**Computed mean nearest-neighbour distance, formation energy and band gap for crystals of space group R-3**

This table covers 8 crystals of space group R-3. Its columns give the mean nearest-neighbour distance, formation energy and band gap, computed with rev-vdW-DF2 using VASP 6.6.1.

```
crystal,mean nearest-neighbour distance (Å),formation energy (eV/atom),band gap (eV)
CrSiTe3,2.540,-0.13,0.4
CrSiSe3,2.355,-0.44,0.7
GeSnO3,2.023,-1.54,2.7
TiSn2Se6,2.628,-0.54,0.0
SiSbTe3,2.618,-0.10,0.3
CrSiS3,2.218,-0.71,0.6
MoSn2Te6,2.796,-0.11,0.0
Zr2TiSe6,2.611,-1.28,0.0
```

Put the band gap next to the mean nearest-neighbour distance. Where the band gap is larger, the mean nearest-neighbour distance is mostly smaller. Not every pair follows this. For CrSiSe3, the band gap is 0.7 eV, above the 0.6 eV of CrSiS3. But the mean nearest-neighbour distance of CrSiSe3 is 2.355 Å, which is larger than the 2.218 Å of CrSiS3. In the series CrSiS3 0.6 eV, CrSiSe3 0.7 eV, CrSiTe3 0.4 eV, one element is swapped for the next one down its group. The band gap does not change in a single direction.